Here we collect the gap between filled and empty levels and maximum atomic spin moment of 9 point defects in crystals that contain arsenic. Every value was calculated with r2SCAN+rVV10, using VASP. The structures used here come from an earlier relaxation with PBEsol.

```
crystal   crystal structure                                                                  defect  gap between filled and empty levels (eV)  max. spin moment of an atom (μB)
Al2AsP                  R3m  As vacancy, +1.2% biaxial strain in the (0001) plane, cell of 27 atoms                                       0.0                              0.14
NaAsF6                  R-3                                              Si-doped, cell of 32 atoms                                       0.0                              0.16
B2SbAs                P-4m2                                            As vacancy, cell of 31 atoms                                       0.0                              0.11
K4ZnAsP                 R3m                                              Li-doped, cell of 28 atoms                                       0.0                              0.17
GaAs               wurtzite                                              Fe-doped, cell of 36 atoms                                       0.2                              3.52
CdAs2O6               P-31m                                            As vacancy, cell of 26 atoms                                       0.6                              0.61
B3SbAs2                P3m1                              As vacancy (site 1 of 2), cell of 23 atoms                                       1.0                              0.34
KCrAs2S7                 C2                                              Te-doped, cell of 33 atoms                                       1.1                              2.88
Na3AsSe3              P2_13                                              Si-doped, cell of 28 atoms                                       1.1                              0.21
```

If you sort the crystals by gap between filled and empty levels, the maximum atomic spin moment generally climbs along with it, if not at every single step. Not every crystal fits, though. Si-doped Na3AsSe3 has a larger gap between filled and empty levels than Fe-doped GaAs (1.1 eV against 0.2 eV), yet a smaller maximum atomic spin moment (0.21 μB against 3.52 μB). No crystal here goes above the maximum atomic spin moment of Fe-doped GaAs, which is 3.52 μB, or below that of the As vacancy in B2SbAs, which is 0.11 μB.